Degree of spin polarisation near the Fermi level and maximum atomic spin moment of crystals that contain manganese

For 16 crystals that contain manganese, the table gives degree of spin polarisation near the Fermi level and maximum atomic spin moment as calculated with PBE in VASP.

```json
[
  {"crystal": "CaMn5Ir2", "structure": "Amm2", "degree of spin polarisation (%)": 3.12, "max. spin moment of an atom (μB)": 3.6},
  {"crystal": "Mn2NiAuPb2", "structure": "R3m", "degree of spin polarisation (%)": 5.54, "max. spin moment of an atom (μB)": 4.0},
  {"crystal": "Mn2Al2GaGe", "structure": "P4mm", "degree of spin polarisation (%)": 7.25, "max. spin moment of an atom (μB)": 2.1},
  {"crystal": "MnRu3", "structure": "Cmmm", "degree of spin polarisation (%)": 11.19, "max. spin moment of an atom (μB)": 2.8},
  {"crystal": "MnCoNi2B4", "structure": "Pm", "degree of spin polarisation (%)": 16.89, "max. spin moment of an atom (μB)": 0.9},
  {"crystal": "MnCu2SnS4", "structure": "I-42m", "degree of spin polarisation (%)": 18.26, "max. spin moment of an atom (μB)": 4.1},
  {"crystal": "NaMnSb", "structure": "P4/nmm", "degree of spin polarisation (%)": 25.56, "max. spin moment of an atom (μB)": 3.7},
  {"crystal": "MnNi3", "structure": "Pmmm", "degree of spin polarisation (%)": 30.17, "max. spin moment of an atom (μB)": 3.3},
  {"crystal": "MnInPt", "structure": "P6_3/mmc", "degree of spin polarisation (%)": 34.89, "max. spin moment of an atom (μB)": 3.8},
  {"crystal": "MnFeCo5Pt", "structure": "Pmmm", "degree of spin polarisation (%)": 42.98, "max. spin moment of an atom (μB)": 3.1},
  {"crystal": "MnCdAsCl", "structure": "R3m", "degree of spin polarisation (%)": 45.92, "max. spin moment of an atom (μB)": 4.1},
  {"crystal": "Mn6InGeC2", "structure": "P4/mmm", "degree of spin polarisation (%)": 46.07, "max. spin moment of an atom (μB)": 2.5},
  {"crystal": "MnPdSb", "structure": "half-Heusler", "degree of spin polarisation (%)": 48.80, "max. spin moment of an atom (μB)": 3.9},
  {"crystal": "Nb2MnFe", "structure": "P4/mmm", "degree of spin polarisation (%)": 50.14, "max. spin moment of an atom (μB)": 1.2},
  {"crystal": "LiMnFeNi", "structure": "Pmmm", "degree of spin polarisation (%)": 60.28, "max. spin moment of an atom (μB)": 3.4},
  {"crystal": "Mn3Ni3GeP2", "structure": "P-6", "degree of spin polarisation (%)": 63.37, "max. spin moment of an atom (μB)": 2.7}
]
```

In this table, maximum atomic spin moment and degree of spin polarisation near the Fermi level show no clear relation. Of all entries, Mn3Ni3GeP2 has the highest degree of spin polarisation near the Fermi level (63.37 %) and CaMn5Ir2 the lowest (3.12 %).